For 11 elemental crystals, density of states near the Fermi level and Fermi velocity were calculated with PBEsol using Elk. The results are listed below. Before the calculations, each structure was relaxed with PBE.

```
crystal  structure  DOS within 0.2 eV of the Fermi level (states/eV per atom)  mean Fermi velocity (×10⁵ m/s)
Ta             hcp                                                       1.29                             4.9
Al             bcc                                                       0.43                            16.1
Si        I4_1/amd                                                       0.36                            12.6
Ag             hcp                                                       0.30                            12.5
Tc             hcp                                                       1.00                             4.9
Ge        I4_1/amd                                                       0.41                            13.2
W              bcc                                                       0.46                             8.0
Rh             fcc                                                       1.38                             5.9
Lu             hcp                                                       1.73                             3.0
Nb             hcp                                                       1.39                             4.9
In        I4_1/amd                                                       0.56                            12.6
```

Density of states near the Fermi level is highest for Lu (1.73 states/eV per atom) and lowest for Ag (0.30 states/eV per atom). The table shows a tendency for Fermi velocity to be lower where density of states near the Fermi level is higher. Al and Ag do not fit this pattern. Density of states near the Fermi level is higher for Al (0.43 states/eV per atom against 0.30 states/eV per atom), while its Fermi velocity is higher (16.1 ×10⁵ m/s against 12.5 ×10⁵ m/s).